Calculations with PBE, run in VASP 6.6.1, provide the density, volume per atom and density of states near the Fermi level of the 12 crystals of space group Pmmm that contain nitrogen below. The formula gives the mean atomic mass directly. It is not an outcome of the calculations.

| crystal | density (g/cm³) | mean atomic mass (u) | volume per atom (Å³) | DOS within 0.2 eV of the Fermi level (states/eV per atom) |
|---|---|---|---|---|
| Hf2RuWN4 | 13.25 | 87.24 | 10.9 | 0.55 |
| Hf2TiRuN4 | 10.76 | 70.24 | 10.8 | 0.48 |
| ZrHfNb2N4 | 9.37 | 63.94 | 11.3 | 0.46 |
| ZrHfTi2N4 | 8.03 | 52.68 | 10.9 | 0.41 |
| Hf2RuSiN4 | 10.54 | 67.77 | 10.7 | 0.41 |
| Zr3TiN4 | 6.77 | 47.20 | 11.6 | 0.38 |
| ZrHf2RuN4 | 11.03 | 75.66 | 11.4 | 0.35 |
| Hf4CN3 | 13.41 | 96.00 | 11.9 | 0.29 |
| Be3BiN | 6.32 | 50.00 | 13.1 | 0.28 |
| Na3Cu3AsN | 2.68 | 43.57 | 27.0 | 0.22 |
| ZrHf3C3N | 11.28 | 84.59 | 12.5 | 0.18 |
| AlIn3AsN3 | 6.68 | 61.05 | 15.2 | 0.17 |

The table places Na3Cu3AsN at the top in volume per atom with 27.0 Å³ and Hf2RuSiN4 at the bottom with 10.7 Å³. Crystals with a larger volume per atom tend to have a lower density of states near the Fermi level, though not in every case.

One exception involves Hf2RuWN4 and Hf2RuSiN4. The volume per atom of Hf2RuWN4 (10.9 Å³) exceeds that of Hf2RuSiN4 (10.7 Å³), while its density of states near the Fermi level (0.55 states/eV per atom) is higher than that of Hf2RuSiN4 (0.41 states/eV per atom). A mean volume per atom of 11.3 Å³ holds for the 8 crystals that contain hafnium, against 16.7 Å³ for the rest.